Computed volume per atom and density for a set of crystals of three elements

We collect here the volume per atom and density of 19 crystals of three elements. Each value was computed with r2SCAN using the unnamed plane-wave code.

```
crystal      structure  volume per atom (Å³)  density (g/cm³)
LiNbO3            P4mm                  12.6              3.9
Al4CuAu           Cmme                  15.9              6.4
LiInO2            R-3m                  10.9              5.9
Co2Pd3Si10      I4/mmm                  14.4              5.5
MgAl2As2          R-3m                  21.4              3.5
Sr3NiO4          Pm-3m                  15.4              5.2
ThRu2B2           Fddd                  14.9             10.2
SrZn2Sb2         P-3m1                  27.2              5.6
Na5BrCl4        I4/mmm                  23.0              2.4
TiPt2Mo5         P-4m2                  15.5             12.3
Li2PbO2     P2_12_12_1                  13.4              6.3
Nb4CS3            P3m1                  14.8              6.7
ZnCdSe2             Cm                  25.7              5.4
Ba3B2As4    P2_12_12_1                  32.0              4.2
GeSn3Te4           R3m                  31.9              6.1
MgCdTe2          P-6m2                  27.4              5.9
ScAl3N4           P3m1                  11.4              3.3
NdAgO2        I4_1/amd                  15.7              7.5
SrCu3O4           Cmmm                  13.3              5.4
```

Across the table, the volume per atom is largest for Ba3B2As4 and smallest for LiInO2. The two values are 32.0 Å³ and 10.9 Å³. Within this table, the density and the volume per atom show no evident correlation. Dividing the mean atomic mass by the volume per atom yields the density. The factor 1.6605 converts u/Å³ to g/cm³. The 3 crystals that contain lithium have a mean volume per atom of 12.3 Å³. The remaining crystals average 20.0 Å³. With 5.5 g/cm³ and 5.6 g/cm³, the densities of Co2Pd3Si10 and SrZn2Sb2 are close. Their volumes per atom of 14.4 Å³ and 27.2 Å³ are not.